For 12 crystals of space group R-3, the band gaps were calculated with HSE06@PBE in GPAW. The results are given below. Before the present calculations, each structure was relaxed with PBE+D3(BJ). Unlike the other columns, the mean atomic mass follows from the formula alone.

| crystal | mean atomic mass (u) | band gap (eV) |
|---|---|---|
| Li2ReCl6 | 45.9 | 2.70 |
| SbCl3 | 57.0 | 4.37 |
| HfSn2S6 | 67.6 | 1.43 |
| ZrHf2S6 | 71.2 | 1.72 |
| SbBr3 | 90.4 | 3.01 |
| CaAsTe3 | 99.6 | 1.40 |
| PI3 | 102.9 | 2.62 |
| AsI3 | 113.9 | 2.70 |
| YI3 | 117.4 | 3.76 |
| SbI3 | 125.6 | 2.56 |
| LaI3 | 129.9 | 4.54 |
| BiI3 | 147.4 | 2.96 |

In this set, the mean atomic mass does not follow the band gap in any clear way. Replacing one element down its group gives no steady trend in the band gap: PI3 2.62 eV, AsI3 2.70 eV, SbI3 2.56 eV, BiI3 2.96 eV.